**Band gaps across crystals of space group I-4**

For 10 crystals of space group I-4, the band gaps were calculated with r2SCAN. The calculations were run in VASP 6.6.1, and the results are collected in the table below. The geometries used here come from an earlier relaxation with LDA. Unlike the other columns, the mean atomic mass comes from the formula alone.

```json
[
  {"crystal": "MgGeSn2N4", "mean atomic mass (u)": 49, "band gap (eV)": 0.00},
  {"crystal": "Pd3P", "mean atomic mass (u)": 88, "band gap (eV)": 0.00},
  {"crystal": "Pd3Sb", "mean atomic mass (u)": 110, "band gap (eV)": 0.00},
  {"crystal": "MgGePb2N4", "mean atomic mass (u)": 71, "band gap (eV)": 0.17},
  {"crystal": "In2HgTe4", "mean atomic mass (u)": 134, "band gap (eV)": 1.04},
  {"crystal": "Ge5SnN8", "mean atomic mass (u)": 42, "band gap (eV)": 2.08},
  {"crystal": "SrHfTiPbO6", "mean atomic mass (u)": 62, "band gap (eV)": 2.94},
  {"crystal": "SrTiSnPbO6", "mean atomic mass (u)": 56, "band gap (eV)": 3.31},
  {"crystal": "Be2SiSnN4", "mean atomic mass (u)": 28, "band gap (eV)": 3.68},
  {"crystal": "ZrSi5N8", "mean atomic mass (u)": 25, "band gap (eV)": 3.92}
]
```

In general, the band gap falls as the mean atomic mass rises, though not in every case. The tendency does not hold for In2HgTe4 and MgGeSn2N4: In2HgTe4 has the higher mean atomic mass, 134 u against 49 u, but a larger band gap, 1.04 eV against 0.00 eV.